**Calculated bulk modulus, density and elastic constant C11 of crystals of space group Im-3m**

Below are the bulk modulus, density and elastic constant C11 of 7 crystals of space group Im-3m. They were calculated, not measured. The method was PET-MAD-S 1.6, and the program was UPET 0.3.1.

```
crystal   bulk modulus (GPa)  density (g/cm³)  C11 (GPa)
TiV3Rh12               232.9            11.00      359.5
V3W5                   213.6            14.84      339.5
Lu3ScAg4                72.1             9.67      102.9
Cs3RbF4                 31.4             5.04       81.6
Li3Mg5                  29.6             1.42       36.3
Cs3RbI4                 12.2             4.34       26.3
Li7Mg                   13.9             0.72       15.7
```

Crystals with a higher bulk modulus mostly have a higher elastic constant C11 as well. Compare Li7Mg with Cs3RbI4. Li7Mg has the higher bulk modulus of the two, 13.9 GPa against 12.2 GPa. Its elastic constant C11 is still lower, 15.7 GPa against 26.3 GPa. This pair is an exception. The elastic constant C11 ranges from 15.7 GPa for Li7Mg to 359.5 GPa for TiV3Rh12.